# Calculated density, volume per atom and formation energy for crystals of space group I-4m2 that contain silicon

Here we have 18 crystals of space group I-4m2 that contain silicon, and the table gives their density, volume per atom and formation energy as we calculate them with PET-OMat-S in UPET. One column is not a calculated result: the mean atomic mass, which we read off the formula.

\begin{tabular}{lrrrr}
\hline
crystal & density (g/cm³) & mean atomic mass (u) & volume per atom (Å³) & formation energy (eV/atom) \\
\hline
HfTiSi2S8 & 3.639 & 44.92 & 20.497 & -0.8701 \\
ZrTiCoSi2 & 5.521 & 50.84 & 15.292 & -0.6559 \\
NbNiRuSi2 & 7.300 & 61.77 & 14.050 & -0.4754 \\
TiFePdSi2 & 6.224 & 53.26 & 14.209 & -0.4620 \\
BaSrSi4 & 3.826 & 56.22 & 24.400 & -0.3374 \\
SrScSi4 & 3.355 & 40.82 & 20.204 & -0.2941 \\
Si6GeC7 & 3.603 & 23.23 & 10.706 & -0.1711 \\
Si6SnC7 & 3.928 & 26.52 & 11.212 & -0.0641 \\
Si7Ge3 & 3.229 & 41.45 & 21.317 & 0.0129 \\
Si6PbC7 & 4.768 & 32.84 & 11.438 & 0.0653 \\
Si3Ge5Sn2 & 4.568 & 68.48 & 24.896 & 0.0734 \\
Si2Sn & 3.854 & 58.29 & 25.117 & 0.1456 \\
Si3SnC2 & 4.078 & 37.83 & 15.406 & 0.1808 \\
Si4C & 2.591 & 24.87 & 15.941 & 0.2257 \\
Si2Ge2SnC & 4.734 & 55.36 & 19.420 & 0.3950 \\
InSi & 5.488 & 71.45 & 21.618 & 0.4308 \\
Si2PbC3 & 6.471 & 49.90 & 12.805 & 0.4512 \\
SiPb & 7.963 & 117.64 & 24.532 & 0.5749 \\
\hline
\end{tabular}

Of all these crystals, Si6GeC7 shows the smallest volume per atom at 10.706 Å³, while Si2Sn reaches 25.117 Å³, the largest volume per atom here. If we compare any two crystals, the one with the higher mean atomic mass most often has the larger volume per atom as well. Not every pair follows it. NbNiRuSi2 has a mean atomic mass of 61.77 u and Si7Ge3 one of 41.45 u, but the volume per atom of NbNiRuSi2 is 14.050 Å³, which is smaller than the 21.317 Å³ of Si7Ge3. The same thing happens with TiFePdSi2 and SrScSi4. Going from SrScSi4 to TiFePdSi2, the mean atomic mass rises from 40.82 u to 53.26 u, and still the volume per atom of TiFePdSi2, at 14.209 Å³, is smaller than the 20.204 Å³ of SrScSi4. Si6GeC7 10.706 Å³, Si6SnC7 11.212 Å³, Si6PbC7 11.438 Å³: we swap one element for the next one down its group, and the volume per atom goes up at every step.

Whether all of these crystals can be made is something these calculations do not show. A few exist only on paper.